This table gives calculated values of the band gaps for 8 crystals of space group P2 that contain oxygen. The calculations were carried out with revTPSS in VASP. The atomic positions and cell shapes were optimized in advance with another method, r2SCAN. The mean atomic mass is not a result of the calculations. It follows directly from the chemical formula.

| crystal | band gap (eV) | mean atomic mass (u) |
|---|---|---|
| Hf2WGeO8 | 1.0 | 62 |
| Hf2GeSnO8 | 3.4 | 56 |
| ZrHf2GeO8 | 4.0 | 54 |
| Hf2TiGeO8 | 3.2 | 50 |
| HfSiO4 | 5.0 | 45 |
| SnSiO4 | 3.0 | 35 |
| NbSiO4 | 0.0 | 31 |
| ZrSiO4 | 5.1 | 31 |

In this table, the mean atomic mass and the band gap show no clear relation to each other.